### Results for crystals that contain tin: elastic constant C11 and volume per atom

For 8 crystals that contain tin, I calculated the elastic constant C11 and volume per atom with LDA as implemented in SIESTA 5.4.2. The results are collected in the following table.

| crystal | structure | C11 (GPa) | volume per atom (Å³) |
|---|---|---|---|
| Sn2SbBr | P-6m2 | 56 | 30.334 |
| SiGe4Sn3 | P-43m | 96 | 26.270 |
| SnSeS | P3m1 | 121 | 23.251 |
| ScGe4Sn3 | Pm-3m | 134 | 22.558 |
| AlSnS2F | P4/mmm | 185 | 16.545 |
| NiSn | CsCl type | 182 | 15.157 |
| Li2CuSn | F-43m | 96 | 14.533 |
| Sn3N4 | I-43d | 92 | 14.204 |

I obtain the highest elastic constant C11 for AlSnS2F, with 185 GPa, and the lowest for Sn2SbBr, with 56 GPa. I could not identify a clear trend linking the elastic constants C11 to the volumes per atom in this set.